Computed maximum atomic spin moment and surface energy of selected films with (001) faces

Using PBEsol as implemented in Quantum ESPRESSO 7.5, the maximum atomic spin moment and surface energy of 8 films with (001) faces were calculated. The results are shown below.

```
crystal      crystal structure    film  max. spin moment of an atom (μB)  surface energy (J/m²)
CoIr(001)                 C2/m  17.3 Å                               1.7                  3.328
Co(001)                    fcc  14.0 Å                               1.9                  2.984
MnFe2(001)                Fmmm  11.9 Å                               2.3                  2.931
Ni(001)                    fcc   5.2 Å                               0.8                  2.677
MnSi(001)                P2_13   6.7 Å                               2.6                  2.454
CoPd(001)                 C2/m  13.1 Å                               2.0                  2.137
MnGa(001)                P2_13   7.1 Å                               3.2                  1.504
KFeCl3(001)               Pnma  14.2 Å                               3.4                  0.250
```

Of all entries, Ni(001) has the smallest maximum atomic spin moment at 0.8 μB, and KFeCl3(001) the largest at 3.4 μB. Where the maximum atomic spin moment is larger, the surface energy is mostly lower. Co(001) goes against this trend. Its maximum atomic spin moment is larger than that of Ni(001), 1.9 μB against 0.8 μB. Yet its surface energy is higher, 2.984 J/m² against 2.677 J/m². For the 3 crystals in the table that contain manganese, the mean maximum atomic spin moment comes to 2.7 μB. The remaining crystals have a mean of 2.0 μB.